Crystals of three elements: effective hole mass and density

The table lists the effective hole mass and density of 10 crystals of three elements. All values were calculated with r2SCAN in VASP 6.6.1.

| crystal | structure | hole mass (mₑ) | density (g/cm³) |
|---|---|---|---|
| Nb8Ag2O21 | C2/m | 2.518 | 6.11 |
| Mn3WO6 | R-3 | 2.402 | 6.23 |
| HfTi3O8 | C2/m | 2.327 | 5.70 |
| SiGeO4 | I4_1md | 1.263 | 5.32 |
| Al5AuS8 | F-43m | 0.938 | 3.80 |
| CdSnSe2 | R3m | 0.704 | 5.47 |
| Sc5Al3N8 | P-6m2 | 0.406 | 3.56 |
| Zn2CdS3 | I-4m2 | 0.401 | 4.40 |
| Si8Ge7C | C2 | 0.222 | 3.96 |
| Ga3InP4 | I-42m | 0.220 | 4.32 |

The density of Mn3WO6 is the highest in this set, at 6.23 g/cm³. At the other end, Sc5Al3N8 has a density of 3.56 g/cm³. There is a tendency for effective hole mass and density to move in the same direction. Crystals with a larger effective hole mass mostly show a higher density. An example against the trend is Al5AuS8. Its effective hole mass of 0.938 mₑ exceeds the 0.401 mₑ of Zn2CdS3. Its density of 3.80 g/cm³ is nonetheless lower than that of Zn2CdS3, which is 4.40 g/cm³.